Values of minimum optical phonon frequency and bulk modulus for 8 crystals of space group Cm are given below. They were calculated with MACE at the MACE-MPA-0 level.

```
crystal	min. optical phonon at Γ (cm⁻¹)	bulk modulus (GPa)
Fe3Co2Ni2	130.79	188.28
Sb4Te5Se	35.49	19.49
HfTi2O5	62.70	105.30
ZnPb3Se2S2	20.97	17.94
Zn4B3SbO10	38.52	61.57
TaV2N3	136.88	290.84
Al2SiGeO7	43.77	160.89
CoNi3Pt2	94.72	216.71
```

The bulk modulus and the minimum optical phonon frequency tend to increase together in this table. An exception: Al2SiGeO7 has a higher bulk modulus than HfTi2O5 (160.89 GPa against 105.30 GPa), yet its minimum optical phonon frequency of 43.77 cm⁻¹ is lower than the 62.70 cm⁻¹ of HfTi2O5. Not all of these crystals are known to be makeable. The calculations do not settle this, and some exist only on paper.